## Crystals of space group Cm: calculated band gaps

We used Quantum ESPRESSO with PBE to calculate the band gaps of 18 crystals of space group Cm, and the table summarizes what came out. All structures were relaxed with PBEsol before these calculations. The mean atomic mass listed in the table is taken from the formula rather than from the calculations.

```
crystal	mean atomic mass (u)	band gap (eV)
Ge2Sb2Te3Se2	103	0.0
Hf2Ti2NbN5	62	0.0
TiTaNb2Al8	53	0.0
In2SbAs	107	0.0
Ga3InAs4	78	0.0
GaIn2Sb3	111	0.0
Hf2NbW2N5	89	0.0
Ge3Sn2Te3Se2	100	0.0
YAl2Ga2InSb6	94	0.3
Mg2GeSnO6	34	0.5
Al2GaIn3N6	46	0.7
ScIn3N4	56	0.8
AlIn2AsP2	66	0.9
Sc4AlIn3N8	41	1.0
YGa2N3	45	1.2
YAl3In2N6	40	1.5
Al3In2BN6	34	1.7
Mg4Se3S	46	2.8
```

The mean atomic mass tends to run against the band gap, being lower for most crystals whose band gap is larger. A counterexample is Mg4Se3S, whose band gap (2.8 eV) is larger than that of Mg2GeSnO6 (0.5 eV) but whose mean atomic mass (46 u) is higher than the value for Mg2GeSnO6 (34 u). Taken as a group, the 3 crystals that contain niobium average 0.0 eV in band gap, against 0.8 eV for all other entries.